### Computed volume per atom and density for crystals of space group P6_3mc

This table collects calculated volume per atom and density for 17 crystals of space group P6_3mc, obtained with PET-OMat-S+D3(BJ) in UPET. The mean atomic mass follows from the chemical formula alone.

| crystal | mean atomic mass (u) | volume per atom (Å³) | density (g/cm³) |
|---|---|---|---|
| MoSeS | 69 | 18.5 | 6.2 |
| HgTe | 164 | 35.2 | 7.7 |
| CaI2 | 98 | 39.5 | 4.1 |
| BiTeCl | 124 | 32.7 | 6.3 |
| HfS2 | 81 | 21.8 | 6.2 |
| HgO | 108 | 18.1 | 9.9 |
| SiC | 20 | 10.3 | 3.2 |
| GeSiC2 | 31 | 11.1 | 4.7 |
| AlS | 30 | 21.3 | 2.3 |
| CdI2 | 122 | 35.7 | 5.7 |
| HgS | 116 | 26.0 | 7.4 |
| PtO2 | 76 | 12.0 | 10.5 |
| HgSe | 140 | 29.5 | 7.9 |
| ZnIn2S4 | 60 | 22.7 | 4.4 |
| WSeS | 98 | 18.7 | 8.7 |
| MgZnSe2 | 62 | 24.3 | 4.2 |
| SnC | 65 | 16.0 | 6.8 |

The volume per atom ranges from 10.3 Å³ for SiC to 39.5 Å³ for CaI2. A higher mean atomic mass mostly goes with a larger volume per atom in this table. An exception appears when HgO is compared with MgZnSe2. With a mean atomic mass of 108 u against 62 u, HgO has the higher mean atomic mass, while its volume per atom (18.1 Å³) is smaller than that of MgZnSe2 (24.3 Å³).